The table lists distance to the site's neighbours and change in volume per atom for 11 point defects in crystals that contain silver, all calculated with LDA in SIESTA.

```
crystal     crystal structure                                          defect  mean distance to neighbours (Å)  change in volume (%)
Ag2AuSn                  P3m1                                          25% Cd                             3.05                  2.87
In4Ag3                   Amm2                                        6.25% Cd                             3.02                 -0.89
CuAg5Sn2               P2_1/m                                          25% Bi                             2.98                  2.40
AlAgTe2                  R-3m                      Bi-doped, cell of 28 atoms                             2.91                  0.46
AgI                 rock salt                                           25% S                             2.88                 -8.73
MgAgSb           half-Heusler                       S-doped, cell of 24 atoms                             2.74                 -1.39
SrAgAs               P6_3/mmc                                          25% Cd                             2.61                  1.77
In5AgS8                 F-43m                                          10% Zn                             2.51                 -1.93
Ag3SbS3                   R3c                       N-doped, cell of 28 atoms                             2.11                 -3.12
AlAgSb4O12               P2/m                                          25% Sn                             2.07                 -1.91
Ag2O                     Cmme  25% N, +1.6% biaxial strain in the (110) plane                             1.98                 -2.05
```

The largest change in volume per atom was found for Ag2AuSn with 25% Cd, at 2.87 %. The smallest change in volume per atom was that of AgI with 25% S, at -8.73 %. A tendency showed between distance to the site's neighbours and change in volume per atom: the two mostly rose together. AgI with 25% S and AlAgSb4O12 with 25% Sn did not fit the tendency. AgI with 25% S had the larger distance to the site's neighbours, 2.88 Å against 2.07 Å, and still the smaller change in volume per atom, -8.73 % against -1.91 %. Although Bi-doped AlAgTe2 and AgI with 25% S were close in distance to the site's neighbours (2.91 Å, 2.88 Å), their change in volume per atom was not: 0.46 % for Bi-doped AlAgTe2, -8.73 % for AgI with 25% S.